Formation energy and volume per atom of crystals that contain gallium

We calculated formation energy and volume per atom for 9 crystals that contain gallium. The method was PBE, and the program was VASP.

| crystal | structure | formation energy (eV/atom) | volume per atom (Å³) |
|---|---|---|---|
| Ga2InP3 | R3 | -0.328 | 22.63 |
| Y5GaFe2Co3 | Cmcm | -0.228 | 19.68 |
| GaIn5N6 | Pm | 0.036 | 15.34 |
| Cs2GaAuI6 | P4/mmm | -0.893 | 40.65 |
| Al3Ga2InSb6 | P1 | -0.142 | 31.08 |
| HoGa4In4Ni4 | I4/mmm | -0.209 | 17.10 |
| Ga7Sn | R3 | 0.033 | 20.53 |
| GaInN2 | F-43m | -0.107 | 13.92 |
| GaIn2As3 | P6_3mc | -0.240 | 27.70 |

The formation energy ranges from -0.893 eV/atom for Cs2GaAuI6 to 0.036 eV/atom for GaIn5N6. As a tendency, a higher formation energy goes with a smaller volume per atom. One exception involves Al3Ga2InSb6 and Ga2InP3. Of the two, Al3Ga2InSb6 has the higher formation energy, -0.142 eV/atom to -0.328 eV/atom. Its volume per atom, at 31.08 Å³, is larger than the 22.63 Å³ of Ga2InP3. The calculations say nothing about whether each crystal can be made. Some are only known on paper.